Below are 9 films with (11-20) faces that contain selenium. For each one, the table shows the ionisation energy and minimum direct gap that come out of our PBEsol calculations in GPAW.

```
crystal            crystal structure                    film  ionisation energy (eV)  minimum direct gap (eV)
Y2SeC(11-20)                       –  7 Å, Se at the surface                     3.4                      0.9
Ca4Sb2Se(11-20)                P-6m2                  12.4 Å                     3.7                      0.9
CdHg2Se3(11-20)                 P3m1                   8.7 Å                     5.4                      0.8
HgSe(11-20)                 wurtzite                   4.3 Å                     5.5                      1.4
ZnCdTeSe(11-20)                 P3m1                   6.4 Å                     5.6                      1.8
CdSe(11-20)                 wurtzite                   6.5 Å                     5.8                      1.8
ZnSe(11-20)                 wurtzite                   6.0 Å                     5.9                      2.3
MgSe(11-20)                 wurtzite                  10.5 Å                     6.3                      2.8
Y3Al3Se2O7(11-20)                  –  8 Å, Se at the surface                     7.0                      2.6
```

Minimum direct gap and ionisation energy tend to move together here: a larger minimum direct gap usually comes with a higher ionisation energy. Y2SeC(11-20) breaks this: its minimum direct gap is 0.9 eV against 0.8 eV for CdHg2Se3(11-20), so it has the larger minimum direct gap, yet its ionisation energy of 3.4 eV is lower than the 5.4 eV of CdHg2Se3(11-20). Y3Al3Se2O7(11-20) has the highest ionisation energy in the table, 7.0 eV, and Y2SeC(11-20) has the lowest, 3.4 eV.